Crystals that contain aluminium compared by minimum optical phonon frequency and density

For 17 crystals that contain aluminium, the table gives minimum optical phonon frequency and density. Everything in it was computed with MACE-MPA-0 in MACE 0.3.16.

```
crystal,structure,min. optical phonon at Γ (cm⁻¹),density (g/cm³)
MgAl3,Cmmm,89,2.45
Al5P3N2,R3m,70,2.59
Al6As2C3,R-3m,49,3.50
AlGaSbP3,Imm2,46,3.70
AlBSb2,R3m,64,4.89
Ti4AlInC2,P-6m2,75,5.10
NbAl6Mo2,C222,-57,5.20
Al2In4PN5,P3m1,44,5.41
TaAlGe2O6,P4/mmm,-254,6.24
Al2CuRh,P4mm,112,6.55
Gd2AlGaO6,C2/m,-131,7.01
TaAlO4,Pbcn,82,7.28
Al2Cu3Rh3,R-3m,66,8.44
EuAlGa2Pt,Imm2,65,8.45
AlInCoRu,P4mm,133,8.68
LuAlBi2O6,P4/mmm,-249,9.05
Al2CoIr,P4/mmm,138,9.98
```

The density and the minimum optical phonon frequency don't appear to be related in any obvious way here. The minimum optical phonon frequency ranges from −254 cm⁻¹ for TaAlGe2O6 up to 138 cm⁻¹ for Al2CoIr. For the 4 crystals that contain oxygen, the mean minimum optical phonon frequency is −138 cm⁻¹. For all the others it is 69 cm⁻¹.

In the table, a frequency with a minus sign is an imaginary frequency. Where one shows up, the structure is not stable in the form it was computed in.